**Table of density of states near the Fermi level and mean nearest-neighbour distance for crystals of space group P2/m that contain selenium**

We calculated the density of states near the Fermi level and mean nearest-neighbour distance of 8 crystals of space group P2/m that contain selenium with rev-vdW-DF2, using VASP, and list them in the following table. The mean atomic mass is taken from the formulas. It is not an output of the calculations.

```
crystal     mean atomic mass (u)  DOS within 0.2 eV of the Fermi level (states/eV per atom)  mean nearest-neighbour distance (Å)
PtReSe4                   116.20                                                      0.593                                 2.52
MoSnSe2S2                  72.79                                                      0.574                                 2.51
TaMoSe4                    98.80                                                      0.535                                 2.57
WGeSe4                     95.39                                                      0.395                                 2.55
WSnSe4                    103.07                                                      0.385                                 2.58
WPbSe4                    117.82                                                      0.356                                 2.60
HfPtTe2Se2                131.12                                                      0.311                                 2.66
ZrPdSe4                    85.59                                                      0.306                                 2.60
```

The density of states near the Fermi level is usually lower where the mean nearest-neighbour distance is larger. Compared with MoSnSe2S2, PtReSe4 has a larger mean nearest-neighbour distance (2.52 Å versus 2.51 Å) and yet a higher density of states near the Fermi level (0.593 states/eV per atom versus 0.574 states/eV per atom). HfPtTe2Se2 has the largest mean nearest-neighbour distance (2.66 Å) and MoSnSe2S2 the smallest mean nearest-neighbour distance (2.51 Å).